Elastic constant C33, minimum optical phonon frequency and mean nearest-neighbour distance of crystals of space group P3m1

Each row gives elastic constant C33, minimum optical phonon frequency and mean nearest-neighbour distance for one of 17 crystals of space group P3m1. The numbers were calculated with PBEsol, using VASP.

```
crystal	C33 (GPa)	min. optical phonon at Γ (cm⁻¹)	mean nearest-neighbour distance (Å)
Al3Bi2As	98.4	29	2.602
Cd4SeS3	91.9	32	2.540
AlIn3P4	142.0	44	2.473
LuZnAgP2	155.6	85	2.525
InNi2AuBi	157.0	78	2.618
TaWGe	281.0	67	2.647
Si11Sn	195.5	48	2.375
Al2GaP2N	231.8	80	2.152
ZnHg2Se3	94.8	20	2.554
Ga2PN	254.2	89	2.064
Mg3SbP	86.8	109	2.697
AlGaTlP3	149.0	44	2.394
Al4SbAs2P	142.1	45	2.457
Ga5InAs6	143.3	32	2.470
CdHg2Te2Se	71.5	21	2.735
GaIn5Sb6	87.5	21	2.778
ScAl2GaN4	290.9	97	1.926
```

On the whole, the elastic constant C33 is lower in crystals whose mean nearest-neighbour distance is larger. Compare TaWGe (mean nearest-neighbour distance 2.647 Å, elastic constant C33 281.0 GPa) with Al4SbAs2P (mean nearest-neighbour distance 2.457 Å, elastic constant C33 142.1 GPa). Here the crystal with the larger mean nearest-neighbour distance has the higher elastic constant C33.

InNi2AuBi and TaWGe have nearly the same mean nearest-neighbour distance, 2.618 Å and 2.647 Å. Their elastic constant C33 differs clearly: 157.0 GPa against 281.0 GPa. 3 crystals in the table contain nitrogen. Their mean elastic constant C33 is 259.0 GPa, compared with 135.5 GPa for the remaining ones. These results say nothing about whether each crystal can actually be made. Some are known only from calculations.